### Values of formation energy and volume per atom calculated for crystals that contain selenium

The 9 crystals that contain selenium in the table were treated with PET-OMAD-S in UPET, and their formation energy and volume per atom are given as calculated. The mean atomic mass is not a calculated result but follows directly from the chemical formula.

| crystal | structure | mean atomic mass (u) | formation energy (eV/atom) | volume per atom (Å³) |
|---|---|---|---|---|
| Pd4TeSe7 | R3 | 92.17 | −0.2944 | 19.94 |
| Mg3PbSe4 | Pm-3m | 74.50 | −0.9822 | 22.82 |
| PtTeSe | P3m1 | 133.88 | −0.3869 | 21.97 |
| Pd4Se | P-42_1c | 100.93 | −0.1591 | 15.36 |
| Cd5HgSe6 | P-3m1 | 103.04 | −0.4046 | 22.41 |
| Pb4Te3Se | Pm-3m | 161.32 | −0.3911 | 32.32 |
| Zn6Te5Se | P-4m2 | 92.44 | −0.4386 | 27.03 |
| SnPb4Te2Se3 | Cm | 143.96 | −0.4418 | 29.91 |
| AlAgSiTeSe3 | P1 | 75.35 | −0.4209 | 25.25 |

The volume per atom broadly decreases as the formation energy increases across the table. Compared with Mg3PbSe4, Pb4Te3Se has a higher formation energy (−0.3911 eV/atom against −0.9822 eV/atom) but a larger volume per atom (32.32 Å³ against 22.82 Å³), contrary to the trend.